# Maximum atomic spin moment, lattice parameter c and volume per atom, calculated for crystals of space group P4_2/mcm that contain fluorine

Calculated with PBE+U in VASP 6.6.1, the maximum atomic spin moment, lattice parameter c and volume per atom of 7 crystals of space group P4_2/mcm that contain fluorine are listed here. Mean atomic mass needs no calculation and is derived from the formula.

```
crystal  mean atomic mass (u)  max. spin moment of an atom (μB)   c (Å)  volume per atom (Å³)
YMnF6                   32.23                               3.8   7.965                  12.4
YCoF6                   32.73                               3.3   8.229                  12.3
LaCoF6                  38.98                               3.3   8.695                  13.7
NbCoF6                  33.23                               2.8   8.536                  12.5
KVF6                    25.50                               0.0   9.932                  16.8
RbVF6                   31.30                               0.0  10.231                  18.4
CsVF6                   37.23                               0.0  10.601                  20.6
```

A larger lattice parameter c tends to go with a larger volume per atom, though not without exceptions. YCoF6 and YMnF6 go against this tendency. The lattice parameter c of YCoF6 is 8.229 Å and that of YMnF6 is 7.965 Å, but the volume per atom of YCoF6, 12.3 Å³, is smaller than that of YMnF6, 12.4 Å³. The lattice parameter c averages 10.255 Å among the 3 crystals that contain vanadium and 8.356 Å among the rest.